Effective electron mass, formation energy and effective hole mass of crystals that contain lead

This table covers 13 crystals that contain lead. The columns give effective electron mass, formation energy and effective hole mass, calculated with rev-vdW-DF2 in VASP.

| crystal | electron mass (mₑ) | formation energy (eV/atom) | hole mass (mₑ) |
|---|---|---|---|
| TaPb2BiO6 (Pmm2) | 0.54 | −1.852 | 1.4 |
| SnPbBr4 (P2/m) | 0.38 | −1.073 | 0.9 |
| Pb4TeSe3 (P4mm) | 0.25 | −0.507 | 0.3 |
| ZrPbCO (P3m1) | 0.64 | −0.650 | 2.1 |
| SnPbCl2O2 (Pc) | 0.87 | −1.339 | 2.0 |
| CdPbBr4 (P2/m) | 0.68 | −1.101 | 1.2 |
| CaPb2I6 (P3m1) | 0.34 | −1.280 | 1.0 |
| MgPb2S3 (P-3m1) | 0.28 | −0.940 | 0.2 |
| MgPbSe2 (Cm) | 0.14 | −0.735 | 0.2 |
| ZnPbSe2 (Cm) | 0.15 | −0.433 | 0.3 |
| Sc4PbTe7 (P-3m1) | 0.75 | −1.043 | 0.4 |
| CdPbSeS (R3m) | 0.21 | −0.540 | 0.5 |
| ZnPbSe2 (R3m) | 0.23 | −0.509 | 0.8 |

Sorted by effective hole mass, the crystals show a mostly rising effective electron mass. A crystal with a larger effective hole mass usually has a larger effective electron mass. CaPb2I6 and Sc4PbTe7 break the trend. The effective hole mass is larger for CaPb2I6 (1.0 mₑ) than for Sc4PbTe7 (0.4 mₑ). The effective electron mass is smaller for CaPb2I6 (0.34 mₑ) than for Sc4PbTe7 (0.75 mₑ). The effective electron mass is largest for SnPbCl2O2 (0.87 mₑ) and smallest for MgPbSe2 (0.14 mₑ).